**Crystals that contain tellurium compared by volume per atom and density**

The volume per atom and density of 17 crystals that contain tellurium were calculated with SevenNet-l3i5+D3(BJ) in SevenNet 0.13.0 and are gathered in the table that follows. The mean atomic mass in the table is not a calculated result but follows directly from the chemical formula.

```
crystal           volume per atom (Å³)  density (g/cm³)  mean atomic mass (u)
HgCdTe2 (P-4m2)                 34.968             6.75                142.05
Zn3CdHg2Te6 (Cm)                31.558             6.47                122.94
Sb2Te2Se (C2/m)                 29.691             6.46                115.54
BiSb3Te4S2 (Cm)                 28.898             6.60                114.88
Zn3HgTe4 (P3m1)                 29.901             6.30                113.39
CaIn2Te4 (I-4)                  34.337             5.39                111.45
GaInTe2 (P-6m2)                 32.487             5.62                109.94
As2Te3 (C2/m)                   27.476             6.44                106.53
As2Te2Se (R3m)                  24.707             6.51                 96.80
Gd2TeO2 (I4/mmm)                19.340             8.14                 94.82
In4TeSeS2 (Cm)                  29.822             5.08                 91.25
Te3Cl2 (P2_1/c)                 29.707             5.07                 90.74
La2TeO2 (I4/mmm)                21.744             6.68                 87.48
MoTeS (P6_3mc)                  20.491             6.90                 85.20
Ga4Te2SeS (P3m1)                27.056             4.95                 80.64
Mg4TeSe3 (Cm)                   27.464             3.49                 57.72
TeCO (R3m)                      26.489             3.25                 51.87
```

On the whole, the mean atomic mass follows the volume per atom. Where the volume per atom is larger, the mean atomic mass is usually higher too. Not every pair follows it, however. For Mg4TeSe3 the volume per atom is 27.464 Å³ and for Gd2TeO2 it is 19.340 Å³, so Mg4TeSe3 has the larger volume per atom, but its mean atomic mass of 57.72 u is lower than the 94.82 u found for Gd2TeO2.